### Films with (110) faces that contain bismuth: work function, mean nearest-neighbour distance and surface energy

For this exercise, 8 films with (110) faces that contain bismuth were calculated with PBEsol in VASP, and the table gives their work function, mean nearest-neighbour distance and surface energy.

| crystal | crystal structure | film | work function (eV) | mean nearest-neighbour distance (Å) | surface energy (J/m²) |
|---|---|---|---|---|---|
| LaNiBi(110) | half-Heusler | 7.0 Å | 3.45 | 2.72 | 1.06 |
| Ni2AuBi(110) | Heusler | 6.7 Å | 4.61 | 2.63 | 0.90 |
| LiPd2Bi(110) | Heusler | 4.6 Å | 3.73 | 2.62 | 0.67 |
| SrPd2BiP(110) | I4mm | 4.4 Å | 3.68 | 2.52 | 0.67 |
| CaBi2(110) | Cmcm | 9.1 Å | 2.76 | 3.15 | 0.61 |
| NaBi(110) | P4/mmm | 7.2 Å | 3.78 | 3.37 | 0.46 |
| GaBi(110) | zinc blende | 11.2 Å | 4.11 | 2.73 | 0.43 |
| Na3Bi(110) | Fm-3m | 13.4 Å | 3.49 | 3.20 | 0.39 |

The largest mean nearest-neighbour distance in the table is that of NaBi(110), at 3.37 Å. At the other end stands SrPd2BiP(110), with 2.52 Å. Here the mean nearest-neighbour distance and the surface energy tend to move in opposite directions. A case that runs against it is LaNiBi(110), whose mean nearest-neighbour distance of 2.72 Å exceeds the 2.52 Å of SrPd2BiP(110), while its surface energy of 1.06 J/m² is higher than the value for SrPd2BiP(110), 0.67 J/m². An almost equal mean nearest-neighbour distance does not guarantee a similar surface energy. LaNiBi(110) and GaBi(110) have mean nearest-neighbour distances of 2.72 Å and 2.73 Å, yet surface energies of 1.06 J/m² and 0.43 J/m².